Crystals of space group F-43m: elastic constant C12, longitudinal speed of sound, elastic constant C11 and minimum optical phonon frequency

The table lists the elastic constant C12, longitudinal speed of sound, elastic constant C11 and minimum optical phonon frequency of 13 crystals of space group F-43m. All values were calculated with r2SCAN in the unnamed plane-wave code.

| crystal | C12 (GPa) | longitudinal speed of sound (km/s) | C11 (GPa) | min. optical phonon at Γ (cm⁻¹) |
|---|---|---|---|---|
| ReTeS | 53.2 | 4.0 | 134.81 | 91.8 |
| LiAlCo4Se8 | 62.1 | 4.9 | 121.91 | 107.7 |
| ZrSiO4 | 101.2 | 8.0 | 128.89 | 41.4 |
| SnSiO4 | 108.7 | 7.5 | 132.88 | -115.3 |
| TiNbRhMo | 125.1 | 6.2 | 397.34 | 193.6 |
| TiAlCuW | 140.6 | 5.0 | 206.22 | 164.9 |
| TiNbAlMo | 149.1 | 6.1 | 222.06 | 181.3 |
| TaNbRuW | 153.1 | 5.4 | 465.48 | 150.1 |
| MnCoRhGe | 162.0 | 5.7 | 265.28 | 200.9 |
| TaVRuW | 163.1 | 5.4 | 481.45 | 165.5 |
| TiTaRuW | 176.2 | 5.0 | 377.73 | 158.9 |
| AlAgPtRu | 179.0 | 4.8 | 241.74 | 139.4 |
| GaAgPtRu | 180.4 | 4.5 | 234.86 | 128.6 |

Of all crystals here, MnCoRhGe has the highest minimum optical phonon frequency, with 200.9 cm⁻¹. At the other end is SnSiO4, with -115.3 cm⁻¹. The minimum optical phonon frequency tends to follow the elastic constant C11. When the elastic constant C11 is higher, the minimum optical phonon frequency is mostly higher. TaNbRuW and TiNbAlMo go against this trend. TaNbRuW has the higher elastic constant C11 of the two, 465.48 GPa against 222.06 GPa. Yet its minimum optical phonon frequency is lower: 150.1 cm⁻¹ against 181.3 cm⁻¹. We can split the table in two. The 4 crystals that contain titanium average 174.7 cm⁻¹ in minimum optical phonon frequency. The others average 101.1 cm⁻¹. The elastic constant C11 of ReTeS (134.81 GPa) is close to that of SnSiO4 (132.88 GPa). The minimum optical phonon frequency is not. It is 91.8 cm⁻¹ for ReTeS and -115.3 cm⁻¹ for SnSiO4.

In the table, a negative frequency stands for an imaginary one. An imaginary frequency means the structure is not stable in this form.